Calculated mean nearest-neighbour distance and density of crystals of space group Cm

We start with a table of 13 crystals of space group Cm. Its columns show the mean nearest-neighbour distance and density, each calculated with UPET 0.3.1 at the PET-OMat-S level.

```
crystal,mean nearest-neighbour distance (Å),density (g/cm³)
Ti2SiGe3,2.484,5.31
Na4Li2ZnGa2,2.801,2.40
Si3GeC,2.081,3.40
Si21Ge2Sn,2.377,2.79
MgZn2CdTe4,2.719,4.99
HfTiSi8C10,1.911,4.20
Ge5C7,1.770,4.85
ZrCu,2.664,7.35
Al3B3P2N4,1.687,2.93
Ga3As2P,2.428,4.74
Al3Ga2In3P8,2.411,3.70
Ta3CN2,2.103,13.74
AlGa3Sb3P,2.539,4.77
```

Sorting the table by mean nearest-neighbour distance does not put the density into any recognisable order. Compare Si3GeC with Ta3CN2. Their mean nearest-neighbour distance is almost identical, at 2.081 Å and 2.103 Å, yet the density is 3.40 g/cm³ for Si3GeC and 13.74 g/cm³ for Ta3CN2. The highest density in this table is that of Ta3CN2, 13.74 g/cm³, while the lowest is that of Na4Li2ZnGa2, 2.40 g/cm³.

It is worth remembering that not all of these crystals need to be makeable, and calculations of this kind cannot tell us which are. Some exist only on paper.